Listed below are 7 films with (110) faces together with their minimum direct gap and mean nearest-neighbour distance, as calculated with PBEsol using VASP.

| crystal | crystal structure | film | minimum direct gap (eV) | mean nearest-neighbour distance (Å) |
|---|---|---|---|---|
| NaC(110) | I4_1/acd | 7.1 Å | 3.34 | 1.89 |
| Mg4ZnO5(110) | C2/m | 5.6 Å | 1.52 | 1.93 |
| ZrO2(110) | – | 7 Å, Zr at the surface | 3.24 | 2.00 |
| ScAl2InN4(110) | Imma | 10.8 Å | 1.52 | 2.08 |
| Y2Sc3N5(110) | I4/mmm | 4.7 Å | 0.37 | 2.16 |
| SrS(110) | rock salt | 12.7 Å | 2.14 | 2.90 |
| RbBr(110) | CsCl type | 14.4 Å | 3.70 | 3.50 |

The mean nearest-neighbour distance and the minimum direct gap show no clear relation in this table.